Crystals of space group Pmc2_1 that contain oxygen: lattice parameter b, mean nearest-neighbour distance and band gap

Using the unnamed code with PBE, we calculated the lattice parameter b, mean nearest-neighbour distance and band gap of 8 crystals of space group Pmc2_1 that contain oxygen. The table summarises these values.

```
crystal,b (Å),mean nearest-neighbour distance (Å),band gap (eV)
TaNbO5,5.7620,1.8618,2.744
InAgSnO4,5.8292,2.1191,0.000
NaInSnO4,5.6090,2.1351,1.521
InAuSnO4,5.9041,2.1003,0.000
InCuSnO4,5.3927,2.0411,0.000
MgZnSnO4,5.2938,1.9794,1.595
LiInSnO4,5.2034,2.0194,1.876
MgZnO2,5.6734,1.9879,2.044
```

Among these crystals, NaInSnO4 has the largest mean nearest-neighbour distance, at 2.1351 Å, and TaNbO5 the smallest mean nearest-neighbour distance, at 1.8618 Å. Crystals with a larger mean nearest-neighbour distance mostly have a smaller band gap, although this is a tendency rather than a strict rule. An exception appears with NaInSnO4 and InAuSnO4. The band gap of NaInSnO4 is larger (1.521 eV, against 0.000 eV for InAuSnO4), even though NaInSnO4 has the larger mean nearest-neighbour distance (2.1351 Å, against 2.1003 Å). The series InCuSnO4 2.0411 Å, InAgSnO4 2.1191 Å, InAuSnO4 2.1003 Å changes only one element, taken from successive rows of one group. The mean nearest-neighbour distance goes up at some steps and down at others.